# Nitrogen vacancies in crystals that contain nitrogen: maximum shift of a host atom and outward shift of the neighbours

Below are the maximum shift of a host atom and outward shift of the neighbours of 14 nitrogen vacancies in crystals that contain nitrogen. Each value was computed with PET-OMat-S in UPET.

```
crystal     crystal structure                                                                defect  max. shift of a host atom (Å)  mean outward shift of neighbours (Å)
AlGaAsN                  P3m1                                           N vacancy, cell of 35 atoms                          0.654                                -0.102
Sn3N4                    P31c                             N vacancy (site 4 of 4), cell of 27 atoms                          0.109                                -0.086
GaInN2                   P3m1                   N vacancy (next to 1 Ga and 3 In), cell of 35 atoms                          0.193                                -0.067
Al2GaN3                    Cm                             N vacancy (site 3 of 6), cell of 23 atoms                          0.105                                -0.045
Ta5NbN6                    Pm                             N vacancy (site 1 of 6), cell of 23 atoms                          0.071                                -0.007
InN                    I4/mmm  N vacancy, −2.4% biaxial strain in the (001) plane, cell of 31 atoms                          0.079                                -0.004
AlN                 rock salt                                           N vacancy, cell of 31 atoms                          0.002                                 0.002
W3Mo5N8                    Cm                             N vacancy (site 3 of 6), cell of 31 atoms                          0.096                                 0.004
TaNb4N5                 P-6m2                             N vacancy (site 3 of 3), cell of 39 atoms                          0.017                                 0.011
TaNb4CN4                 P3m1                             N vacancy (site 4 of 4), cell of 39 atoms                          0.020                                 0.017
BN                     Cmc2_1  N vacancy, −3% biaxial strain in the (10-10) plane, cell of 31 atoms                          0.116                                 0.025
Si3GeSn2N8                 Pm                             N vacancy (site 3 of 8), cell of 27 atoms                          0.236                                 0.036
Zr3TiN2                  Amm2                   N vacancy (next to 2 Ti and 4 Zr), cell of 23 atoms                          0.146                                 0.065
ScN                    I4/mmm  N vacancy, +1.6% biaxial strain in the (001) plane, cell of 31 atoms                          0.084                                 0.082
```

In this set of crystals, outward shift of the neighbours and maximum shift of a host atom appear to be unrelated. The outward shift of the neighbours is largest for the N vacancy in ScN (0.082 Å) and smallest for the N vacancy in AlGaAsN (-0.102 Å).